## Crystals with the fluorite structure: density and volume per atom

For 6 crystals with the fluorite structure, the density and volume per atom given below were calculated with RPBE, using SIESTA 5.4.2. The column of mean atomic mass depends only on the formula of each crystal, not on the calculations.

| crystal | mean atomic mass (u) | density (g/cm³) | volume per atom (Å³) |
|---|---|---|---|
| NiW2 | 142.12 | 14.437 | 16.35 |
| NiRu2 | 86.94 | 9.655 | 14.95 |
| CoSi2 | 38.37 | 4.857 | 13.12 |
| NiSi2 | 38.29 | 4.606 | 13.80 |
| SiGe2 | 57.78 | 4.579 | 20.95 |
| SiO2 | 20.03 | 4.033 | 8.25 |

The volume per atom is largest for SiGe2, at 20.95 Å³, and smallest for SiO2, at 8.25 Å³. A larger volume per atom tends to accompany a higher mean atomic mass, though not in every case. Contrary to this tendency, the mean atomic mass of NiSi2 (38.29 u) is lower than that of CoSi2 (38.37 u), even though the volume per atom of NiSi2 (13.80 Å³) is larger than that of CoSi2 (13.12 Å³).